**Crystals of space group P-43m: calculated band gaps**

The table lists the band gaps of 14 crystals of space group P-43m, calculated with WC in FLEUR MaX-R8.1. The crystal structures had been relaxed beforehand with PBEsol. The column of mean atomic mass is derived from the chemical formula alone.

```
crystal,mean atomic mass (u),band gap (eV)
Al4PN3,23,0.00
Li4Zn4PN3,30,0.00
Ga4PN3,44,0.00
Si4GeC3,28,0.00
Si7Ge,34,0.29
Zr3SnC4,55,0.31
Ca4GeBr4,61,0.37
Al4SbAs3,57,0.66
AlB3P4,23,0.84
AlIn3P4,62,1.16
ZrSn3C4,62,1.67
Li3NbS4,30,2.81
GaAl3N4,26,3.34
LiAlH4,6,3.66
```

No consistent tendency linking the mean atomic mass to the band gap is observed in the table. A mean band gap of 2.16 eV is obtained for the 3 crystals that contain lithium, compared with 0.79 eV for the rest. It is known that WC usually gives smaller band gaps than are measured.